# Calculated defect formation energy, outward shift of the neighbours and maximum shift of a host atom of point defects in crystals that contain indium

The defect formation energy, outward shift of the neighbours and maximum shift of a host atom shown here for 11 point defects in crystals that contain indium come from PBEsol calculations run in Quantum ESPRESSO.

| crystal | crystal structure | defect | defect formation energy (eV) | mean outward shift of neighbours (Å) | max. shift of a host atom (Å) |
|---|---|---|---|---|---|
| Ga3InO6 | R3 | Ga vacancy (site 2 of 3), cell of 39 atoms | 9.143 | 0.17 | 0.204 |
| ScInN2 | R-3m | Sc vacancy, cell of 27 atoms | 9.056 | 0.17 | 0.173 |
| Al3InN4 | Cm | Al vacancy (site 1 of 3), cell of 31 atoms | 8.893 | 0.24 | 0.306 |
| InN | zinc blende | In vacancy, cell of 31 atoms | 6.501 | 0.24 | 0.235 |
| AlGa2InO6 | Cm | O vacancy (next to 1 Al and 2 Ga), cell of 29 atoms | 5.188 | -0.05 | 0.758 |
| Ga3InP4 | P-43m | Ga vacancy, cell of 31 atoms | 4.221 | -0.19 | 0.279 |
| Sc3InN4 | R-3m | N vacancy (next to 6 Sc), cell of 31 atoms | 3.940 | 0.07 | 0.071 |
| AlGa4InN6 | P3m1 | N vacancy (site 4 of 6), cell of 35 atoms | 3.825 | -0.05 | 0.109 |
| GaInP2 | P3m1 | In vacancy, cell of 35 atoms | 3.594 | -0.38 | 0.456 |
| KInTe2 | I4/mcm | Te vacancy, cell of 31 atoms | 1.768 | -0.25 | 0.353 |
| In4SbP3 | I-42m | P-on-Sb antisite, cell of 32 atoms | -0.324 | -0.18 | 0.180 |

On the whole, a higher defect formation energy goes along with a larger outward shift of the neighbours in this table. The Ga vacancy in Ga3InO6 doesn't follow this tendency: its defect formation energy is higher than that of the Al vacancy in Al3InN4 (9.143 eV against 8.893 eV), yet its outward shift of the neighbours is smaller (0.17 Å against 0.24 Å). The Sc vacancy in ScInN2 breaks the pattern too when set against the In vacancy in InN. Its defect formation energy is higher (9.056 eV compared with 6.501 eV), but the outward shift of the neighbours of the Sc vacancy in ScInN2 (0.17 Å) is smaller than that of the In vacancy in InN (0.24 Å). Among these, the Ga vacancy in Ga3InO6 has the highest defect formation energy (9.143 eV) and the P-on-Sb antisite in In4SbP3 has the lowest defect formation energy (-0.324 eV).